**Calculated ionisation energy, electron affinity and band gap for films that contain sulfur**

The following table contains calculated values: the ionisation energy, electron affinity and band gap of 10 films that contain sulfur, obtained with r2SCAN in the unnamed plane-wave code. Before the present calculations, all structures were relaxed with PBEsol.

<table>
<tr><th>crystal</th><th>crystal structure</th><th>film</th><th>ionisation energy (eV)</th><th>electron affinity (eV)</th><th>band gap (eV)</th></tr>
<tr><td>CsAg3S2(100)</td><td>C2/m</td><td>14.6 Å</td><td>4.04</td><td>3.2</td><td>0.8</td></tr>
<tr><td>WPbS4(001)</td><td>I4_1/a</td><td>11.6 Å</td><td>6.31</td><td>5.2</td><td>1.1</td></tr>
<tr><td>Cd4As2S(11-20)</td><td>P3m1</td><td>8.9 Å</td><td>5.28</td><td>4.1</td><td>1.1</td></tr>
<tr><td>Zn2CdHgS4(11-20)</td><td>P3m1</td><td>9.8 Å</td><td>6.01</td><td>4.0</td><td>2.0</td></tr>
<tr><td>Li3PS4(100)</td><td>I-42m</td><td>13.9 Å</td><td>5.96</td><td>3.5</td><td>2.5</td></tr>
<tr><td>Zn5Te2S3(100)</td><td>C2</td><td>4.5 Å</td><td>6.16</td><td>3.7</td><td>2.5</td></tr>
<tr><td>Zn4CdS5(11-20)</td><td>R3m</td><td>7.7 Å</td><td>6.31</td><td>3.6</td><td>2.7</td></tr>
<tr><td>MgCdSeS(11-20)</td><td>P3m1</td><td>8.3 Å</td><td>6.56</td><td>3.7</td><td>2.9</td></tr>
<tr><td>ZnS(11-20)</td><td>R3m</td><td>7.6 Å</td><td>6.41</td><td>3.2</td><td>3.2</td></tr>
<tr><td>Mg2Zn3S5(11-20)</td><td>R3m</td><td>7.7 Å</td><td>6.45</td><td>3.0</td><td>3.4</td></tr>
</table>

A tendency can be seen in the table: a larger band gap mostly comes with a higher ionisation energy. Not every pair follows this pattern. For Li3PS4(100) the band gap is 2.5 eV and for WPbS4(001) it is 1.1 eV, so Li3PS4(100) has the larger band gap, yet the ionisation energy of Li3PS4(100), 5.96 eV, is lower than the 6.31 eV of WPbS4(001).